### Table of calculated minimum direct gaps: crystals that contain silicon

The table collects the calculated minimum direct gaps of 8 crystals that contain silicon, obtained with rSCAN as implemented in GPAW 26.7.0. Prior to these calculations, the structures were relaxed with PBE. The mean atomic mass is not a result of the calculations but follows directly from the chemical formula.

| crystal | structure | mean atomic mass (u) | minimum direct gap (eV) |
|---|---|---|---|
| SiGe | P3m1 | 50 | 1.0 |
| Hf2SiGeO8 | I-4 | 49 | 5.2 |
| SiGeSn2O8 | I-4 | 39 | 1.9 |
| ZrSi2C3 | P6_3mc | 31 | 0.9 |
| Si2SnO6 | C2 | 30 | 4.0 |
| Si3SnO8 | C2 | 28 | 4.1 |
| Si2GeO6 | C2 | 25 | 5.4 |
| MgSiO3 | C2/c | 20 | 5.4 |

In most cases, the minimum direct gap is smaller where the mean atomic mass is higher. One deviation is seen for Hf2SiGeO8 compared with ZrSi2C3: the mean atomic mass is higher for Hf2SiGeO8 (49 u) than for ZrSi2C3 (31 u), whereas the minimum direct gap of Hf2SiGeO8 (5.2 eV) is larger than that of ZrSi2C3 (0.9 eV).